## Crystals of space group Cm, with calculated Young's modulus and Debye temperature

This entry gives Young's modulus and Debye temperature for 11 crystals of space group Cm. The values come from SevenNet-l3i5 calculations in SevenNet.

```
crystal,Young's modulus (GPa),elastic Debye temperature (K)
Cd6Te3Se2S,34,161.1
Ga2Pt3Sn2,59,167.7
Al3GaIn2Sb3As3,55,228.7
NbVW2,150,268.5
Al3GaInAs5,76,298.2
BaSr2CdFe2O6,108,363.2
CoNiRu2,184,363.8
La4B2N3O2,131,369.7
LuGa2InO6,144,405.0
Fe3Co3Ni4Pd2,193,409.6
ScAlO3,174,648.0
```

The Debye temperature follows the Young's modulus in most cases. A higher Young's modulus tends to mean a higher Debye temperature. An example that breaks the trend is NbVW2, whose Young's modulus of 150 GPa is higher than the 108 GPa of BaSr2CdFe2O6, but whose Debye temperature of 268.5 K is lower than the 363.2 K of BaSr2CdFe2O6.